Using VASP at the PBE+D3(BJ) level, we obtain the density of states near the Fermi level, maximum atomic spin moment and distance to the site's neighbours for 10 point defects in crystals that contain vanadium. The table below summarizes them.

| crystal | crystal structure | defect | DOS within 0.4 eV of the Fermi level (states/eV per atom) | max. spin moment of an atom (μB) | mean distance to neighbours (Å) |
|---|---|---|---|---|---|
| VMoSe4 | P-6m2 | Cr-doped, cell of 24 atoms | 0.303 | 0.8 | 2.45 |
| VMoSe2S2 | P-6m2 | W-doped, +2.4% biaxial strain in the (0001) plane, cell of 24 atoms | 0.240 | 0.9 | 2.43 |
| VW2MoS8 | P3m1 | 3.12% Sb | 0.248 | 0.7 | 2.77 |
| VMoSeS3 | P3m1 | P-doped, cell of 24 atoms | 0.465 | 0.7 | 2.42 |
| VWTe2S2 | P-6m2 | 12.5% Sb | 0.480 | 0.4 | 2.76 |
| VSeS | P6_3mc | As-doped, cell of 24 atoms | 0.650 | 0.3 | 2.49 |
| VSe2 | CdI2 type | Cl-doped, cell of 27 atoms | 0.608 | 0.1 | 2.51 |
| VMoTe2S2 | P-6m2 | In-doped, cell of 24 atoms | 0.605 | 0.8 | 2.60 |
| VW3Se4S4 | P-6m2 | 8.33% I | 0.252 | 0.5 | 2.75 |
| VS2 | CdI2 type | 25% Sb | 0.677 | 0.4 | 2.81 |

The density of states near the Fermi level spans a range from 0.240 states/eV per atom for W-doped VMoSe2S2 to 0.677 states/eV per atom for VS2 with 25% Sb. As a rule, though not without exception, the crystals with the larger maximum atomic spin moment show the lower density of states near the Fermi level. One exception concerns In-doped VMoTe2S2 and VW3Se4S4 with 8.33% I: In-doped VMoTe2S2 has the larger maximum atomic spin moment, 0.8 μB compared with 0.5 μB, but its density of states near the Fermi level, 0.605 states/eV per atom, is higher than the 0.252 states/eV per atom of VW3Se4S4 with 8.33% I. For the 3 crystals that contain tungsten, the density of states near the Fermi level averages 0.327 states/eV per atom. The remaining crystals average 0.507 states/eV per atom.